Below, 10 crystals that contain carbon are listed together with their Drude plasma energy, formation energy and volume per atom, which were obtained from PBEsol calculations in VASP. Unlike the other columns, the mean atomic mass follows directly from the formula.

```
crystal            mean atomic mass (u)  Drude plasma energy (eV)  formation energy (eV/atom)  volume per atom (Å³)
Ti2TaC3 (Immm)                       52                       5.5                      -0.897                  10.3
Ta3MoC2 (P3m1)                      110                       4.2                      -0.539                  13.3
Ti2TaC3 (P-3m1)                      52                       5.2                      -0.877                  10.3
Ti3C2N (Immm)                        30                       5.3                      -1.299                   9.7
TiAlC2 (R-3m)                        25                       5.7                      -0.132                   9.8
Zr2HfC3 (Immm)                       66                       3.3                      -0.964                  12.6
LuAu2B2C (I4/mmm)                   100                       5.1                      -0.106                  13.3
TiMo2CN2 (P-3m1)                     47                       6.0                      -0.743                   9.8
NbVC2 (R3m)                          42                       4.1                       0.097                  12.4
Ti3C2 (P-3m1)                        34                       3.1                      -0.806                  11.8
```

Where the Drude plasma energy is higher, the volume per atom is mostly smaller. This tendency is not followed by LuAu2B2C and Ti3C2. Although LuAu2B2C has the higher Drude plasma energy (5.1 eV, compared with 3.1 eV for Ti3C2), its volume per atom of 13.3 Å³ is larger than the 11.8 Å³ of Ti3C2. Of all entries, TiMo2CN2 has the highest Drude plasma energy, at 6.0 eV, while Ti3C2 has the lowest, at 3.1 eV.